Surface energy, density of states near the Fermi level and work function computed for films that contain selenium

VASP was used to calculate surface energy, density of states near the Fermi level and work function at the LDA level for 8 films that contain selenium, and the table reports the values obtained.

```
crystal          crystal structure    film  surface energy (J/m²)  DOS within 0.2 eV of the Fermi level (states/eV per atom)  work function (eV)
CuSe2(001)                    Pa-3   6.0 Å                   0.36                                                        0.8                 5.4
SeS(001)                    P4/mmm  13.7 Å                   0.25                                                        0.4                 5.3
Cd2SeS(110)                 P4/mmm   8.2 Å                   0.43                                                        0.2                 5.3
NiSe(10-10)              NiAs type   9.4 Å                   0.75                                                        0.6                 5.3
PdSe2(001)                    Pa-3   9.2 Å                   0.45                                                        0.4                 5.0
MnSe(001)                rock salt  12.8 Å                   0.48                                                        0.7                 4.4
LuCoTeSe(11-20)               P3m1   7.5 Å                   1.05                                                        1.0                 4.2
LaSe(110)                rock salt   6.3 Å                   1.09                                                        0.6                 2.8
```

In general, where the work function is larger, the surface energy is lower. The tendency does not hold for NiSe(10-10) compared with PdSe2(001). Although the work function of NiSe(10-10) is larger (5.3 eV against 5.0 eV), its surface energy, 0.75 J/m², is higher than the 0.45 J/m² of PdSe2(001). The largest work function in the table belongs to CuSe2(001) (5.4 eV), the smallest to LaSe(110) (2.8 eV).